## Crystals that contain molybdenum: densities of states near the Fermi level

The following table gives the densities of states near the Fermi level of 15 crystals that contain molybdenum, as calculated with r2SCAN in VASP. The calculations used structures that had previously been relaxed with PBEsol. Values of the mean atomic mass were taken from the chemical formula and did not come from the calculations.

| crystal | DOS within 0.2 eV of the Fermi level (states/eV per atom) | mean atomic mass (u) |
|---|---|---|
| ZrMoO6 (Pmm2) | 0.92 | 35 |
| CrMoB2 (I-4m2) | 0.51 | 42 |
| Mo3SiC4 (P-43m) | 0.62 | 45 |
| WMoO5 (Amm2) | 0.29 | 51 |
| WMoO4 (Cmmm) | 0.29 | 57 |
| TiMoSi (P-62m) | 0.84 | 57 |
| Mo2N (I4_1/amd) | 0.65 | 69 |
| MoPbS4 (Cmmm) | 0.47 | 72 |
| Mo2SbS2 (P2_1/m) | 0.30 | 76 |
| WMoC2 (Pmm2) | 0.17 | 76 |
| MoGe2 (I4/mmm) | 0.16 | 80 |
| CoPtMo2Si2 (R-3m) | 0.77 | 84 |
| NbMoAs2 (P-6m2) | 0.65 | 85 |
| ZrHfMo4 (F-43m) | 0.50 | 109 |
| WMo2 (CdI2 type) | 0.50 | 125 |

Among these crystals, MoGe2 had the lowest density of states near the Fermi level (0.16 states/eV per atom) and ZrMoO6 the highest (0.92 states/eV per atom). The values in the table gave no indication that the mean atomic mass depended on the density of states near the Fermi level in a systematic way. Separating the 3 crystals that contain silicon from the others gave a mean density of states near the Fermi level of 0.74 states/eV per atom for the former and 0.45 states/eV per atom for the latter.